### Computed volume per atom and Poisson's ratio of crystals that contain sodium

For 7 crystals that contain sodium, the table gives the volume per atom and Poisson's ratio. These values come from calculations with AM05, carried out in VASP. The mean atomic mass is not a calculated result. It follows directly from the formula.

| crystal | mean atomic mass (u) | volume per atom (Å³) | Poisson's ratio |
|---|---|---|---|
| NaHO (P2_1/m) | 13 | 10.883 | 0.21 |
| NaHO (Cmcm) | 13 | 10.877 | 0.21 |
| NaBr (rock salt) | 51 | 26.993 | 0.25 |
| NaPt2 (cubic Laves) | 138 | 17.378 | 0.27 |
| NaCu2 (cubic Laves) | 50 | 15.178 | 0.27 |
| NaBr (NiAs type) | 51 | 27.698 | 0.29 |
| NaBr (P6_3/mmc) | 51 | 32.953 | 0.37 |

As a rule, though not a strict one, the crystals with a higher Poisson's ratio are also those with a larger volume per atom. NaCu2 does not fit this tendency: its Poisson's ratio is higher than that of NaBr (rock salt) (0.27 against 0.25), yet its volume per atom is smaller (15.178 Å³ against 26.993 Å³).